Listed here are 7 crystals of three elements together with their maximum atomic spin moment and volume per atom, as calculated in SIESTA 5.4.2 at the LDA level.

```
crystal    structure  max. spin moment of an atom (μB)  volume per atom (Å³)
TiFe2O4       spinel                             3.507                10.278
CrBiO3           R3c                             2.421                11.080
MnBe2Co      Heusler                             2.419                 8.655
Co5CuPt2        P3m1                             1.768                11.666
NiPd2Pt2          Cm                             0.692                13.672
Co3Pt2Re3      P-6m2                             0.659                12.861
ReMoSe4        P-6m2                             0.000                19.226
```

As a rule, though not always, a larger volume per atom comes with a smaller maximum atomic spin moment. Compare TiFe2O4 and MnBe2Co: the volume per atom is larger for TiFe2O4 (10.278 Å³ as opposed to 8.655 Å³), yet the maximum atomic spin moment of TiFe2O4 is larger, at 3.507 μB against 2.419 μB. The largest volume per atom here belongs to ReMoSe4 (19.226 Å³), and the smallest to MnBe2Co (8.655 Å³).